**Shear modulus, Debye temperature and Poisson's ratio computed for crystals of three elements**

Calculations with PBEsol in the unnamed plane-wave code give the shear modulus, Debye temperature and Poisson's ratio of the 10 crystals of three elements shown in the table.

| crystal | structure | shear modulus (GPa) | elastic Debye temperature (K) | Poisson's ratio |
|---|---|---|---|---|
| TaWMo2 | Heusler | 124 | 386.47 | 0.30 |
| Zr4Si7Ge | Cm | 99 | 557.70 | 0.20 |
| Sc3AlO6 | R3 | 92 | 723.92 | 0.29 |
| OsTeSe | Pmn2_1 | 87 | 343.75 | 0.25 |
| Hf3WO8 | Immm | 83 | 426.91 | 0.34 |
| Ta3GaRu2 | P4/mmm | 75 | 304.60 | 0.34 |
| Si2Ge3C | P3m1 | 47 | 412.83 | 0.28 |
| GaAl3As4 | P3m1 | 39 | 360.70 | 0.27 |
| Ti2AlRu | Heusler | 33 | 315.05 | 0.41 |
| CaNiCl3 | cubic perovskite | 15 | 259.72 | 0.39 |

The shear modulus ranges from 15 GPa for CaNiCl3 to 124 GPa for TaWMo2. A higher Debye temperature mostly goes with a higher shear modulus in this table. The trend does not hold for every pair. Si2Ge3C has the higher Debye temperature (412.83 K against 343.75 K), yet its shear modulus is lower than that of OsTeSe (47 GPa against 87 GPa).